We run SevenNet with SevenNet-l3i5 on 16 vanadium-doped crystals and report their calculated distance to the site's neighbours and substitution energy in the table.

| crystal | crystal structure | defect | mean distance to neighbours (Å) | substitution energy (eV) |
|---|---|---|---|---|
| TiSiC2 | P3m1 | V-doped, cell of 36 atoms | 1.937 | 0.390 |
| Ta2Nb2C3 | R3m | V-doped, cell of 28 atoms | 2.056 | 0.314 |
| TiN | rock salt | V-doped, cell of 32 atoms | 2.101 | 1.673 |
| TaNbC2 | R-3m | V-doped, cell of 28 atoms | 2.196 | 0.523 |
| ZrHfN2 | P4/mmm | V-doped, cell of 32 atoms | 2.235 | 2.225 |
| Zr3HfC4 | Pm-3m | V-doped, cell of 32 atoms | 2.247 | 1.834 |
| Mn3Fe3Co2 | P-4m2 | V-doped, cell of 32 atoms | 2.491 | -0.307 |
| CrSi2 | I4/mmm | V-doped, cell of 27 atoms | 2.523 | 0.116 |
| Co3Mo | P6_3/mmc | V-doped, cell of 24 atoms | 2.526 | -0.305 |
| ZnAg2GeTe4 | I-4 | V-doped, cell of 32 atoms | 2.586 | 0.039 |
| TaRuSb | half-Heusler | V-doped, cell of 24 atoms | 2.697 | 0.246 |
| W | bcc | V-doped, cell of 32 atoms | 2.721 | -0.356 |
| PtTe2 | – | V-doped, sheet, cell of 36 atoms | 2.734 | 0.632 |
| TiAl | C2/m | V-doped, cell of 36 atoms | 2.824 | 0.456 |
| HfFe2 | cubic Laves | V-doped, cell of 24 atoms | 2.869 | 0.606 |
| Ti2Rh | I4/mmm | V-doped, cell of 27 atoms | 2.887 | 0.543 |

At 2.887 Å, the distance to the site's neighbours of V-doped Ti2Rh exceeds that of every other crystal here, and at 1.937 Å, the distance to the site's neighbours of V-doped TiSiC2 falls below all the rest. Sorting by the substitution energy leaves the distance to the site's neighbours without any clear pattern. Averaged over the 4 crystals that contain carbon, the distance to the site's neighbours comes to 2.109 Å, against 2.599 Å for the rest.

Each defect is neutral, and its energy counts atoms exchanged with the pure elements.